## Table of densities of states near the Fermi level for crystals that contain indium

I used GPAW with LDA to calculate the densities of states near the Fermi level for 6 crystals that contain indium. The table gives the values I obtained. All structures were taken from an earlier relaxation with PBE. The mean atomic mass in the table is not a result of my calculations. It follows directly from the formula of each crystal.

\begin{tabular}{lrrr}
\hline
crystal & structure & mean atomic mass (u) & DOS within 0.2 eV of the Fermi level (states/eV per atom) \\
\hline
InAu2 & P6\_3/mmc & 170 & 0.3 \\
InAg2 & P6\_3/mmc & 110 & 0.3 \\
Lu3InS4 & Pm-3m & 96 & 0.3 \\
InCu & P4/mmm & 89 & 0.4 \\
Zr2ZnInNi & Cmmm & 84 & 0.6 \\
InCu2 & P6\_3/mmc & 81 & 0.2 \\
\hline
\end{tabular}

I found the highest density of states near the Fermi level for Zr2ZnInNi, at 0.6 states/eV per atom, while the lowest belongs to InCu2, at 0.2 states/eV per atom. I could not find any clear relation between the density of states near the Fermi level and the mean atomic mass in this table.